The table collects r2SCAN results from GPAW for the ionisation energy, band gap and mean nearest-neighbour distance of 7 films that contain calcium.

```
crystal       crystal structure                   film  ionisation energy (eV)  band gap (eV)  mean nearest-neighbour distance (Å)
SrCaTe2(110)             P4/mmm                 19.4 Å                     4.7            2.2                                 3.23
CaSe(110)             rock salt                 12.5 Å                     4.6            2.3                                 2.89
SrCaPCl(110)             P4/mmm                  9.1 Å                     3.5            1.2                                 2.88
CaCl2(010)                 Pnnm                 16.0 Å                     8.1            5.8                                 2.71
CaF2(111)                     –  9 Å, F at the surface                     8.6            7.6                                 2.36
CaZnF4(001)              I4_1/a                  8.2 Å                     8.5            5.8                                 1.97
CaC2(001)                I4/mmm                 15.8 Å                     6.3            1.9                                 1.69
```

The highest ionisation energy belongs to CaF2(111), with 8.6 eV. At the other end, the ionisation energy of SrCaPCl(110) is lowest, with 3.5 eV. In most cases, the crystal with the larger band gap also has the higher ionisation energy. Compared with CaC2(001), CaSe(110) has a larger band gap (2.3 eV against 1.9 eV) but a lower ionisation energy (4.6 eV against 6.3 eV), contrary to the trend.